Table 1 gives calculated values of Fermi velocity and density of states near the Fermi level for 7 crystals of space group P4/mmm. The calculations used r2SCAN and were run in GPAW 26.7.0. Before these calculations, all structures had been relaxed with PBEsol. The column of mean atomic masses is derived from the formulas, not from the calculations.

```
crystal  mean Fermi velocity (×10⁵ m/s)  DOS within 0.2 eV of the Fermi level (states/eV per atom)  mean atomic mass (u)
Ti2CoMo                           2.714                                                       0.98                  62.7
TaNbRu2                           4.849                                                       1.02                 119.0
TiAl2Cu                           4.910                                                       0.42                  41.3
Cd2Rh                             7.973                                                       0.33                 109.2
ZrHfN2                           10.417                                                       0.30                  74.4
GaSb                             11.369                                                       0.43                  95.7
LiBi                             13.871                                                       0.31                 108.0
```

Where the density of states near the Fermi level is higher, the Fermi velocity is usually lower. GaSb runs against this tendency when compared with Cd2Rh. Its density of states near the Fermi level is higher, with 0.43 states/eV per atom as opposed to 0.33 states/eV per atom. Its Fermi velocity, however, is higher, with 11.369 ×10⁵ m/s as opposed to 7.973 ×10⁵ m/s. The Fermi velocity ranges from 2.714 ×10⁵ m/s for Ti2CoMo to 13.871 ×10⁵ m/s for LiBi.